Below are calculated values of the formation energy, product of resistivity and mean free path and basal-plane Drude plasma energy for 13 crystals of two elements. The method throughout was r2SCAN, run in the unnamed code.

\begin{tabular}{lrrrr}
\hline
crystal & structure & formation energy (eV/atom) & resistivity × mean free path (×10⁻¹⁶ Ω m²) & basal-plane Drude plasma energy (eV) \\
\hline
Ta2Nb & CdI2 type & -0.0019 & 5.75 & 6.8 \\
ZnNi & P4/mmm & -0.2503 & 9.85 & 5.5 \\
Hf2Au & I4/mmm & -0.4616 & 22.27 & 4.1 \\
Pt2Si3 & P-3m1 & -0.3109 & 8.82 & 7.6 \\
TiH2 & I4/mmm & -0.5497 & 15.90 & 3.2 \\
TaAl & P4/mmm & -0.2755 & 11.93 & 5.0 \\
Hf2Cu & I4/mmm & -0.1535 & 18.96 & 3.7 \\
Li3Ga2 & R-3m & -0.3559 & 15.55 & 5.9 \\
AgPd & WC type & -0.0697 & 9.34 & 6.6 \\
InAg5 & R32 & -0.0423 & 11.97 & 7.1 \\
TiCu & P4/mmm & -0.0390 & 5.40 & 6.6 \\
Al3Cu & I4/mmm & -0.0328 & 6.14 & 10.8 \\
NbPd3 & I4/mmm & -0.4466 & 13.53 & 4.9 \\
\hline
\end{tabular}

For formation energy, the extremes are Ta2Nb at -0.0019 eV/atom and TiH2 at -0.5497 eV/atom, the former being the highest and the latter the lowest in the set. By and large, the formation energy falls as the product of resistivity and mean free path rises. Crystals whose product of resistivity and mean free path is larger tend to have a formation energy that is lower. It does not hold for InAg5 against Pt2Si3: product of resistivity and mean free path 11.97 ×10⁻¹⁶ Ω m² against 8.82 ×10⁻¹⁶ Ω m², but formation energy -0.0423 eV/atom against -0.3109 eV/atom, so the formation energy of InAg5 is higher. Mean formation energy: -0.0751 eV/atom for the 3 crystals that contain copper, -0.2764 eV/atom for all the others.